### Results for crystals of four elements: estimated Vickers hardness, Poisson's ratio and volume per atom

For 11 crystals of four elements, the table reports the estimated Vickers hardness, Poisson's ratio and volume per atom as calculated with SevenNet-0 in SevenNet 0.13.0.

| crystal | structure | estimated Vickers hardness (GPa) | Poisson's ratio | volume per atom (Å³) |
|---|---|---|---|---|
| GaIn5As2N4 | P31m | 3.56 | 0.366 | 19.0 |
| GaInAsN | P3m1 | 3.55 | 0.339 | 20.0 |
| Al2In3As4P | R3m | 2.91 | 0.332 | 26.3 |
| Al7Sb2As2P3 | R3m | 3.85 | 0.330 | 23.9 |
| Ga3InSb2As2 | Cmm2 | 2.57 | 0.327 | 28.3 |
| Al3BSbAs3 | Ima2 | 4.28 | 0.321 | 22.1 |
| Ga5Sb2AsP2 | Cm | 3.31 | 0.321 | 24.5 |
| Al4GaB3As8 | Cm | 4.73 | 0.319 | 19.7 |
| In6SbAsP4 | C222 | 3.01 | 0.316 | 28.5 |
| Al2Ga3InN6 | P3m1 | 12.73 | 0.293 | 12.0 |
| Al3GaIn2N6 | P1 | 13.10 | 0.283 | 12.4 |

The table places Al3GaIn2N6 at the top in estimated Vickers hardness with 13.10 GPa and Ga3InSb2As2 at the bottom with 2.57 GPa. The table shows a tendency for the estimated Vickers hardness to be lower when the volume per atom is larger. Against the trend, the estimated Vickers hardness of Al7Sb2As2P3 is higher than that of GaInAsN, 3.85 GPa against 3.55 GPa, although its volume per atom is larger, 23.9 Å³ against 20.0 Å³.